Point defects in crystals that contain hydrogen: computed change in volume per atom, density of states near the Fermi level and substitution energy

Listed are 7 point defects in crystals that contain hydrogen with their change in volume per atom, density of states near the Fermi level and substitution energy, all calculated with PBEsol as implemented in VASP 6.6.1.

<table>
<tr><th>crystal</th><th>crystal structure</th><th>defect</th><th>change in volume (%)</th><th>DOS within 0.4 eV of the Fermi level (states/eV per atom)</th><th>substitution energy (eV)</th></tr>
<tr><td>InH2F</td><td>P4/mmm</td><td>S-doped, cell of 32 atoms</td><td>-1.3</td><td>0.11</td><td>4.06</td></tr>
<tr><td>TiH2</td><td>fluorite</td><td>F-doped, cell of 24 atoms</td><td>4.2</td><td>0.53</td><td>-1.90</td></tr>
<tr><td>CaNiH3</td><td>cubic perovskite</td><td>Ti-doped, cell of 35 atoms</td><td>-3.0</td><td>0.21</td><td>1.89</td></tr>
<tr><td>Mg2AsH</td><td>P4/mmm</td><td>C-doped, cell of 32 atoms</td><td>-3.2</td><td>0.12</td><td>3.57</td></tr>
<tr><td>Hf2HC</td><td>R-3m</td><td>O-doped, cell of 28 atoms</td><td>-1.0</td><td>0.43</td><td>-2.95</td></tr>
<tr><td>HfH2</td><td>I4/mmm</td><td>Sn-doped, cell of 48 atoms</td><td>2.6</td><td>0.24</td><td>4.20</td></tr>
<tr><td>TiNbH4</td><td>R-3m</td><td>Zr-doped, cell of 24 atoms</td><td>3.3</td><td>0.38</td><td>-0.05</td></tr>
</table>

Among these crystals, the largest change in volume per atom belongs to F-doped TiH2 and the smallest change in volume per atom to C-doped Mg2AsH. Crystals with a larger change in volume per atom mostly have a higher density of states near the Fermi level as well, though not without exception. The tendency does not hold for S-doped InH2F and Ti-doped CaNiH3. With a larger change in volume per atom (-1.3 % against -3.0 %), S-doped InH2F still has a lower density of states near the Fermi level (0.11 states/eV per atom against 0.21 states/eV per atom).